**Properties of point defects in crystals that contain oxygen: change in volume per atom and distance to the site's neighbours**

In the following table, 7 point defects in crystals that contain oxygen are compared by their change in volume per atom and distance to the site's neighbours, as calculated with MACE-MPA-0 in MACE.

| crystal | crystal structure | defect | change in volume (%) | mean distance to neighbours (Å) |
|---|---|---|---|---|
| CsOs2O6 | Fd-3m | H-doped, cell of 36 atoms | -0.30 | 1.89 |
| LiCoO2 | R-3m | 12.5% Pb, +2% biaxial strain in the (0001) plane | 5.47 | 2.36 |
| TiO2 | I4_1/amd | 2.78% H | 0.46 | 2.04 |
| Ta2O5 | Pmmn | 25% Hf | 2.64 | 2.07 |
| MgPbO3 | R3c | Ga-doped, cell of 40 atoms | 0.01 | 2.06 |
| LiBiO3 | R-3c | 8.33% N | 0.51 | 2.16 |
| ZnSnO3 | R-3 | Ge-doped, cell of 40 atoms | -1.45 | 1.96 |

At 5.47 %, LiCoO2 with 12.5% Pb has the largest change in volume per atom in the table, and Ge-doped ZnSnO3, at -1.45 %, has the smallest. A larger distance to the site's neighbours tends to go with a larger change in volume per atom, although the relation is not strict. The tendency does not hold for Ga-doped MgPbO3 and TiO2 with 2.78% H: Ga-doped MgPbO3 has the larger distance to the site's neighbours of the two, 2.06 Å against 2.04 Å, but its change in volume per atom, 0.01 %, is smaller than that of TiO2 with 2.78% H, 0.46 %.